# Density of states near the Fermi level and volume per atom computed for crystals of space group P3m1

Here are 11 crystals of space group P3m1 with their density of states near the Fermi level and volume per atom. The values were calculated with LDA, using SIESTA 5.4.2. Unlike the other columns, the mean atomic mass is simply worked out from the formula and is not a computed result.

| crystal | DOS within 0.2 eV of the Fermi level (states/eV per atom) | mean atomic mass (u) | volume per atom (Å³) |
|---|---|---|---|
| Co5Ni2Cu | 0.96 | 59 | 10.118 |
| Co5CuPt2 | 0.87 | 94 | 11.666 |
| CuRh | 1.01 | 83 | 12.327 |
| In2Ni2Au | 0.51 | 109 | 16.248 |
| In2Cu2Au | 0.25 | 111 | 17.166 |
| In3Ag7 | 0.32 | 110 | 18.097 |
| ZrNbTeS3 | 0.72 | 68 | 20.595 |
| PtTeSe | 0.35 | 134 | 21.716 |
| Ge2SnPb3C2 | 0.33 | 114 | 22.547 |
| Cd2SnTeSe2 | 0.13 | 105 | 24.587 |
| ZnSiSb2 | 0.28 | 84 | 27.170 |

On the whole, the density of states near the Fermi level goes down as the volume per atom goes up: where the volume per atom is larger, the density of states near the Fermi level is mostly lower. An example that does not fit is PtTeSe, whose volume per atom of 21.716 Å³ is larger than the 17.166 Å³ of In2Cu2Au, while its density of states near the Fermi level, at 0.35 states/eV per atom, is higher than the 0.25 states/eV per atom of In2Cu2Au. The volume per atom ranges from 10.118 Å³ for Co5Ni2Cu up to 27.170 Å³ for ZnSiSb2.